Calculated elastic constant C11, Young's modulus and transverse speed of sound for crystals of three elements

Here you will find 21 crystals of three elements together with their elastic constant C11, Young's modulus and transverse speed of sound. Every value comes from a MACE-MPA-0 calculation run in MACE.

<table>
<tr><th>crystal</th><th>structure</th><th>C11 (GPa)</th><th>Young's modulus (GPa)</th><th>transverse speed of sound (km/s)</th></tr>
<tr><td>MgSiN2</td><td>R3m</td><td>251</td><td>161.6</td><td>4.53</td></tr>
<tr><td>TiMoN</td><td>I4_1md</td><td>484</td><td>246.3</td><td>3.60</td></tr>
<tr><td>Ta2Al3Co</td><td>R-3m</td><td>310</td><td>259.2</td><td>3.31</td></tr>
<tr><td>ScSbO4</td><td>I4_1/amd</td><td>232</td><td>136.6</td><td>3.26</td></tr>
<tr><td>RuMoSi</td><td>half-Heusler</td><td>296</td><td>204.7</td><td>3.18</td></tr>
<tr><td>SrCu7O12</td><td>Im-3</td><td>224</td><td>145.8</td><td>3.02</td></tr>
<tr><td>NaLuO2</td><td>I4_1/amd</td><td>223</td><td>162.3</td><td>2.99</td></tr>
<tr><td>Ru6Si2Ge</td><td>P-62m</td><td>334</td><td>234.0</td><td>2.99</td></tr>
<tr><td>MgCuO2</td><td>P-4m2</td><td>230</td><td>96.5</td><td>2.77</td></tr>
<tr><td>ZrCo2Sn</td><td>Heusler</td><td>200</td><td>166.6</td><td>2.67</td></tr>
<tr><td>LiRhO2</td><td>R-3m</td><td>206</td><td>111.2</td><td>2.62</td></tr>
<tr><td>Li6BiAs</td><td>P4/mmm</td><td>78</td><td>59.2</td><td>2.49</td></tr>
<tr><td>Nb2CoIr</td><td>P4/mmm</td><td>341</td><td>186.3</td><td>2.40</td></tr>
<tr><td>TaNbGe2</td><td>R-3m</td><td>222</td><td>148.5</td><td>2.39</td></tr>
<tr><td>Y3Zn2Cu</td><td>P4/mmm</td><td>95</td><td>82.7</td><td>2.38</td></tr>
<tr><td>InB4Sb5</td><td>R3m</td><td>149</td><td>74.3</td><td>2.14</td></tr>
<tr><td>TaNbN2</td><td>P3m1</td><td>281</td><td>120.8</td><td>2.09</td></tr>
<tr><td>Ge2PbC</td><td>R3m</td><td>91</td><td>61.6</td><td>1.81</td></tr>
<tr><td>Ag3PO3</td><td>R3c</td><td>92</td><td>41.6</td><td>1.48</td></tr>
<tr><td>NiAuSn</td><td>I4/mmm</td><td>123</td><td>55.6</td><td>1.31</td></tr>
<tr><td>Ge3Pb2C</td><td>P3m1</td><td>67</td><td>33.4</td><td>1.30</td></tr>
</table>

Crystals with a higher Young's modulus tend to have a higher transverse speed of sound as well, though not in every case. An example that goes the other way: the Young's modulus of Nb2CoIr (186.3 GPa) is higher than that of ScSbO4 (136.6 GPa), and still Nb2CoIr has a lower transverse speed of sound, 2.40 km/s compared with 3.26 km/s. Similar Young's modulus does not guarantee similar transverse speed of sound: MgSiN2 has 161.6 GPa and 4.53 km/s, while NaLuO2 has 162.3 GPa and 2.99 km/s.